### Calculated mean nearest-neighbour distance and density for crystals that contain niobium

For 7 crystals that contain niobium we have calculated the mean nearest-neighbour distance and density with PBE, using the unnamed plane-wave code, and the results are collected in the following table.

| crystal | structure | mean nearest-neighbour distance (Å) | density (g/cm³) |
|---|---|---|---|
| TaNb3W4Mo4 | Cm | 2.740 | 13.163 |
| TaNb2P3 | P-6m2 | 2.545 | 7.949 |
| NbWMo2 | Heusler | 2.769 | 11.904 |
| TiNb5AlRu7 | Amm2 | 2.668 | 9.556 |
| NbCr2WN2 | P4mm | 2.064 | 10.299 |
| TiNbC2 | P4/mmm | 2.200 | 6.356 |
| Ta3Nb3Sb2 | Pmm2 | 2.721 | 11.906 |

On the whole, crystals with a higher density also tend to have a larger mean nearest-neighbour distance, although the trend is not without exceptions. Looking closely, NbCr2WN2 and TaNb2P3 do not fit the pattern. The density is 10.299 g/cm³ for NbCr2WN2 and 7.949 g/cm³ for TaNb2P3, while the mean nearest-neighbour distance is 2.064 Å for NbCr2WN2 and 2.545 Å for TaNb2P3, so the mean nearest-neighbour distance of NbCr2WN2 is smaller. Of the crystals in the table, NbWMo2 has the largest mean nearest-neighbour distance, 2.769 Å, and NbCr2WN2 the smallest, 2.064 Å.